Density and volume per atom for a set of crystals that contain carbon

This table gives the density and volume per atom for 14 crystals that contain carbon. The values come from calculations with MACE-MPA-0, done in MACE 0.3.16. The mean atomic mass depends only on the formula, not on the calculations.

```
crystal,structure,mean atomic mass (u),density (g/cm³),volume per atom (Å³)
CaCN2,P6_3/mmc,20.03,2.214,15.0
K3CO3F,R-3c,24.54,2.380,17.1
Ti2CO6,C222,22.64,2.475,15.2
SiC,R3m,20.05,3.149,10.6
Zr2Si3C5,R3m,32.68,4.187,13.0
Sr6TeCN2,P4/mmm,69.33,4.329,26.6
Si6Ge7Pb2C,P3m1,68.96,5.090,22.5
GeC3,P-4m2,27.17,5.160,8.7
GeSn5C4,R3m,71.42,6.455,18.4
ZrTaAlC,P6_3mc,77.79,8.242,15.7
LuC2,I4/mmm,66.33,8.698,12.7
NbWMoC3,P3m1,68.12,10.474,10.8
HfTa5Ge3C3,P3m1,111.43,10.679,17.3
Ta2VC3,Immm,74.81,11.759,10.6
```

The density of Ta2VC3 is 11.759 g/cm³, the highest in the table. The density of CaCN2 is 2.214 g/cm³, the lowest. The density and the mean atomic mass tend to rise together. Where the density is higher, the mean atomic mass is mostly higher too. The tendency fails for LuC2 and Sr6TeCN2. Of the two, LuC2 has the higher density, with 8.698 g/cm³ against 4.329 g/cm³. But the mean atomic mass of LuC2 is lower: 66.33 u against 69.33 u. Density is mean atomic mass divided by volume per atom. The atoms of Sr6TeCN2 are heavier than those of LuC2. But the volume per atom is 26.6 Å³ against 12.7 Å³. This is why Sr6TeCN2 is less dense. The 3 crystals that contain tantalum have a mean density of 10.227 g/cm³. For the others, the mean is 4.965 g/cm³.

Not every crystal here has been made. Calculations of this kind cannot tell whether it can be. Some are known only on paper.